For 9 point defects in crystals that contain tin, the change in volume per atom, density of states near the Fermi level and distance to the site's neighbours were calculated with r2SCAN+rVV10 using the unnamed plane-wave code. The results are collected in the following table.

| crystal | crystal structure | defect | change in volume (%) | DOS within 0.4 eV of the Fermi level (states/eV per atom) | mean distance to neighbours (Å) |
|---|---|---|---|---|---|
| Ge2SnSb2Te6 | R3m | Ga-doped, cell of 33 atoms | -0.54 | 0.177 | 2.8653 |
| AuSn | NiAs type | Zr-doped, cell of 32 atoms | -0.25 | 0.392 | 2.8280 |
| MnCo2Sn | Heusler | Pb-doped, cell of 32 atoms | 0.76 | 0.550 | 2.6051 |
| La5Sn3O | I4/mcm | Cl-doped, cell of 36 atoms | 0.95 | 0.819 | 2.7400 |
| Sn | I4/mmm | 12.5% Pb | 2.43 | 0.520 | 3.3141 |
| Au2PdSn3 | R-3c | Ni-doped, cell of 24 atoms | -1.17 | 0.352 | 2.6973 |
| SnO | P4/nmm | Cd-doped, cell of 32 atoms | -1.77 | 0.041 | 2.3131 |
| CuSn | NiAs type | Ni-doped, cell of 32 atoms | -0.71 | 0.280 | 2.5938 |
| GeSn6C5 | P3m1 | 16.7% Ga | -3.78 | 0.092 | 2.0774 |

A higher density of states near the Fermi level mostly goes together with a larger change in volume per atom in this table. The tendency does not hold for Ni-doped Au2PdSn3 and Ga-doped Ge2SnSb2Te6: with 0.352 states/eV per atom the density of states near the Fermi level of Ni-doped Au2PdSn3 is higher than the 0.177 states/eV per atom of Ga-doped Ge2SnSb2Te6, while the change in volume per atom of Ni-doped Au2PdSn3, -1.17 %, is smaller than that of Ga-doped Ge2SnSb2Te6, -0.54 %. The change in volume per atom ranges from -3.78 % for GeSn6C5 with 16.7% Ga to 2.43 % for Sn with 12.5% Pb.